This entry recorded the change in volume per atom, gap between filled and empty levels and distance to the site's neighbours of 7 point defects in crystals that contain silicon. All values were calculated at the r2SCAN level with the unnamed code.

| crystal | crystal structure | defect | change in volume (%) | gap between filled and empty levels (eV) | mean distance to neighbours (Å) |
|---|---|---|---|---|---|
| SiO2 | Ibam | 8.33% Se | 13.174 | 4.5 | 2.2142 |
| SiGe3O8 | C2 | 8.33% Bi | 2.997 | 0.8 | 2.1001 |
| Si3GeO8 | C2 | Sb-doped, cell of 48 atoms | 2.923 | 1.3 | 1.9547 |
| SiN2 | Pa-3 | Zn-doped, cell of 48 atoms | 1.399 | 0.1 | 2.0061 |
| Zn2Si2As3P | C2 | Ge-doped, cell of 32 atoms | 0.978 | 0.0 | 2.4000 |
| SiSn6O8 | F-43m | Fe-doped, cell of 60 atoms | 0.145 | 0.0 | 1.8858 |
| Si5Ge7 | C2 | As-doped, cell of 36 atoms | 0.037 | 0.0 | 2.4840 |

A mean gap between filled and empty levels of 1.6 eV was found for the 4 crystals that contain oxygen, compared with 0.0 eV for the remainder. A larger change in volume per atom mostly went together with a larger gap between filled and empty levels. An exception was SiGe3O8 with 8.33% Bi: its change in volume per atom of 2.997 % was larger than the 2.923 % of Sb-doped Si3GeO8, yet its gap between filled and empty levels, 0.8 eV, was smaller than that of Sb-doped Si3GeO8, 1.3 eV.